### Worked example: the distance to the site's neighbours and change in volume per atom of point defects in crystals that contain antimony

The table below lists the distance to the site's neighbours and change in volume per atom of 21 point defects in crystals that contain antimony. All values were calculated with PBE in CP2K.

| crystal | crystal structure | defect | mean distance to neighbours (Å) | change in volume (%) |
|---|---|---|---|---|
| Al3In2Sb5 | R3m | 25% Si | 2.68 | -1.87 |
| NbSb2 | C2/m | 25% W | 2.94 | -1.40 |
| PbSbS2Br | C2/m | As-doped, cell of 30 atoms | 2.87 | 0.39 |
| In5SbP4 | I-4m2 | 10% Mg | 2.57 | -0.72 |
| Ga5Sb2As2P | Imm2 | 20% Pb | 2.93 | 7.63 |
| GaAlSb2 | R3m | Zn-doped, cell of 28 atoms | 2.66 | -0.38 |
| Sr3SbN | Pm-3m | Bi-doped, cell of 35 atoms | 3.72 | 0.40 |
| Al2GaIn3Sb6 | P-4m2 | Sn-doped, cell of 24 atoms | 2.92 | 1.17 |
| Al2B3Sb5 | Imm2 | 10% Te | 2.41 | 0.66 |
| Sn2Sb2Te5 | Cm | Cl-doped, cell of 36 atoms | 3.23 | -0.16 |
| YPtSb | half-Heusler | Ag-doped, cell of 48 atoms | 2.92 | 0.67 |
| CaZn2Sb2 | P-3m1 | Sr-doped, cell of 30 atoms | 3.32 | 1.16 |
| AlInSbAs | Pmm2 | 12.5% Cd | 2.75 | 1.08 |
| In4Sb3As | Amm2 | 6.25% Cd | 2.81 | -0.35 |
| Sb | C2/m | 6.25% Sn, −1% biaxial strain in the (10-10) plane | 2.98 | -0.65 |
| AlInSbP | R3m | 25% Ge | 2.59 | -3.55 |
| SrHfSb2Te2 | Pmm2 | S-doped, −0.75% biaxial strain in the (100) plane, cell of 24 atoms | 3.42 | 0.12 |
| B2SbAs | P-4m2 | Se-doped, cell of 32 atoms | 2.22 | 0.49 |
| LaSbTe | Cmme | Pb-doped, +0.8% biaxial strain in the (110) plane, cell of 24 atoms | 3.36 | 0.39 |
| In2SbAs | R3m | 12.5% Se | 2.85 | 1.15 |
| In3SbP2 | C222 | 12.5% Si | 2.60 | 0.41 |

The distance to the site's neighbours ranges from 2.22 Å for Se-doped B2SbAs to 3.72 Å for Bi-doped Sr3SbN. If we compare distance to the site's neighbours and change in volume per atom, no consistent pattern emerges in this set. For Ga5Sb2As2P with 20% Pb the distance to the site's neighbours is 2.93 Å and for Sb with 6.25% Sn it is 2.98 Å, almost the same value. The change in volume per atom, on the other hand, is 7.63 % for Ga5Sb2As2P with 20% Pb and -0.65 % for Sb with 6.25% Sn. Of the crystals in the table, 3 contain tellurium. Their mean distance to the site's neighbours is 3.34 Å, whereas the remaining crystals have a mean of 2.82 Å.